# Density and volume per atom for a set of crystals that contain gallium

Here we list density and volume per atom for 9 crystals that contain gallium. The calculations used PBEsol and were run in VASP. Unlike the other values, the mean atomic mass does not come from the calculations. It is fixed by the formula.

| crystal | structure | density (g/cm³) | volume per atom (Å³) | mean atomic mass (u) |
|---|---|---|---|---|
| Sc6AlGaC2 | P4/mmm | 3.7 | 17.664 | 39 |
| ScGaO3 | R-3c | 4.7 | 11.525 | 33 |
| YSc6GaN8 | C2 | 4.9 | 11.429 | 34 |
| AlGa5As6 | P31m | 5.0 | 22.722 | 69 |
| AlGaIn2As4 | Pm | 5.1 | 25.350 | 78 |
| Ga3PN2 | Cmc2_1 | 5.4 | 13.785 | 45 |
| Ga5InSb4As2 | Cm | 5.5 | 27.445 | 92 |
| GaAuSn2O6 | R3 | 8.3 | 11.966 | 60 |
| GaIn3Pt2 | P-4m2 | 10.8 | 20.586 | 134 |

The volume per atom is largest for Ga5InSb4As2 and smallest for YSc6GaN8. The values are 27.445 Å³ and 11.429 Å³. As a rule of thumb, a higher mean atomic mass comes with a larger volume per atom in this table. Some crystals do not follow it. GaAuSn2O6 is an exception. Its mean atomic mass is higher than that of Sc6AlGaC2 (60 u against 39 u). Yet its volume per atom is smaller: 11.966 Å³ against 17.664 Å³. Mean volume per atom: 25.172 Å³ for the 3 crystals that contain arsenic, 14.492 Å³ for the others.